Calculated density and mean nearest-neighbour distance for 9 crystals of three elements (MACE-MPA-0, MACE 0.3.16). The mean atomic mass is not a calculated result but follows from the formula.

| crystal | structure | density (g/cm³) | mean atomic mass (u) | mean nearest-neighbour distance (Å) |
|---|---|---|---|---|
| Sc3AlN4 | I4/mmm | 4.2 | 27.23 | 2.1608 |
| PrH3O3 | P6_3/m | 4.5 | 27.42 | 1.1994 |
| InBiH6 | Fm-3m | 4.2 | 41.23 | 1.9639 |
| CdSeO3 | Pnma | 5.6 | 47.88 | 1.8595 |
| NaCrSe2 | R-3m | 4.5 | 58.23 | 2.6832 |
| Co2CuGe2 | Pmma | 8.4 | 65.33 | 2.4103 |
| HfTaO4 | P4/mmm | 11.0 | 70.57 | 2.1741 |
| YAgTe2 | P-42_1m | 6.3 | 112.99 | 2.9372 |
| TiTaIr4 | F-43m | 17.3 | 166.28 | 2.7130 |

Range of mean nearest-neighbour distance: from 1.1994 Å for PrH3O3 up to 2.9372 Å for YAgTe2. There is a general tendency here for a higher mean atomic mass to go with a larger mean nearest-neighbour distance.

Compare CdSeO3 with Sc3AlN4: CdSeO3 has the higher mean atomic mass (47.88 u against 27.23 u) but the smaller mean nearest-neighbour distance (1.8595 Å against 2.1608 Å). Although Sc3AlN4 and PrH3O3 are close in mean atomic mass, at 27.23 u and 27.42 u, their mean nearest-neighbour distances of 2.1608 Å and 1.1994 Å are well apart.